Each row is one of 10 crystals of space group R3m that contain oxygen. The columns give the formation energy and band gap. These are calculated values, obtained with r2SCAN in VASP.

| crystal | formation energy (eV/atom) | band gap (eV) |
|---|---|---|
| HgGeSnO | -0.212 | 0.0 |
| Tl3AsO3 | -0.955 | 1.5 |
| FeSbO3 | -1.509 | 1.7 |
| In2O3 | -1.769 | 1.1 |
| HfSiSn2O8 | -2.289 | 3.5 |
| ScZnInO4 | -2.451 | 2.3 |
| HfGeO3 | -2.737 | 4.0 |
| LiTiO2 | -2.807 | 0.0 |
| BaScNbSnO6 | -2.964 | 2.4 |
| ZrHf2NbO8 | -3.492 | 0.0 |

The formation energy does not follow the band gap in any clear way in these data. Not all of these crystals may be possible to make. Calculations of this kind do not show this. Some exist only on paper.